# Screening results: shear modulus, elastic constant C12 and mean nearest-neighbour distance for crystals of space group F-43m

For this screening we calculated the shear modulus, elastic constant C12 and mean nearest-neighbour distance of 11 crystals of space group F-43m using CHGNet 0.3.0 as implemented in the chgnet package, and the results are collected in the table.

| crystal | shear modulus (GPa) | C12 (GPa) | mean nearest-neighbour distance (Å) |
|---|---|---|---|
| MoTeS | 3.2 | 21.2 | 2.53 |
| CsRbGeF6 | 4.7 | 9.8 | 2.14 |
| CsRbSiF6 | 5.2 | 11.6 | 2.04 |
| CdCo4HgO8 | 17.4 | 69.4 | 1.99 |
| ZnCdCo4O8 | 27.2 | 106.8 | 1.95 |
| NaLuCo4O8 | 27.3 | 114.7 | 1.97 |
| Be5Au | 33.6 | 97.4 | 2.28 |
| TiZn4SiO8 | 40.2 | 163.9 | 1.86 |
| Be5Pt | 46.7 | 128.9 | 2.23 |
| Be5Pd | 47.9 | 82.8 | 2.24 |
| NaLaTaAlO6 | 77.5 | 109.3 | 2.08 |

As a rule, though not without exceptions, a crystal with a higher shear modulus in this table also has a higher elastic constant C12. An exception to this trend shows up with Be5Pd and NaLuCo4O8. Although Be5Pd has the higher shear modulus of the two (47.9 GPa against 27.3 GPa), its elastic constant C12 is lower, at 82.8 GPa against 114.7 GPa. We also see an exception in NaLaTaAlO6 compared with TiZn4SiO8. At 77.5 GPa, NaLaTaAlO6 has a higher shear modulus than TiZn4SiO8 (40.2 GPa), but a lower elastic constant C12 (109.3 GPa against 163.9 GPa). Among these crystals, TiZn4SiO8 has the highest elastic constant C12, at 163.9 GPa, while CsRbGeF6 has the lowest elastic constant C12, at 9.8 GPa.